Surface energy and density of states near the Fermi level of films that contain silver

The surface energy and density of states near the Fermi level in this table came from PBEsol calculations run in Quantum ESPRESSO 7.5, one for each of the 16 films that contain silver.

| crystal | crystal structure | film | surface energy (J/m²) | DOS within 0.2 eV of the Fermi level (states/eV per atom) |
|---|---|---|---|---|
| CoAg(11-20) | R-3m | 6.7 Å | 1.387 | 1.078 |
| Zr2Ag(001) | I4/mmm | 18.2 Å | 2.444 | 1.054 |
| AgSe(110) | zinc blende | 10.3 Å | 0.327 | 0.869 |
| AgW2(001) | Fmmm | 20.8 Å | 4.072 | 0.750 |
| BaNiAgP2(100) | I-4m2 | 4.1 Å | 0.676 | 0.700 |
| Ag2W3(010) | Fmmm | 4.4 Å | 2.155 | 0.620 |
| CaCoAgAs2(100) | I-4m2 | 6.2 Å | 0.806 | 0.597 |
| CaZnAg(001) | C2/m | 10.6 Å | 0.714 | 0.589 |
| YAgSi(10-10) | P-62m | 6.0 Å | 1.674 | 0.451 |
| Ag2Pd(100) | C2/m | 4.6 Å | 1.237 | 0.424 |
| CuAgSn(100) | I4/mmm | 8.2 Å | 0.959 | 0.391 |
| InAg(11-20) | WC type | 11.1 Å | 0.576 | 0.381 |
| AgIrGe2(100) | Pmn2_1 | 7.4 Å | 1.010 | 0.379 |
| Cu4Ag3Pt(11-20) | R3m | 6.8 Å | 1.477 | 0.332 |
| Cu2AgAuSn2(100) | I4mm | 6.2 Å | 0.933 | 0.329 |
| ZnAg3(111) | Cu3Au type | 11.5 Å | 1.022 | 0.313 |

We looked for a link between density of states near the Fermi level and surface energy and, for these crystals, did not find a clear one. The highest surface energy in the table belonged to AgW2(001) (4.072 J/m²), and the lowest surface energy belonged to AgSe(110) (0.327 J/m²).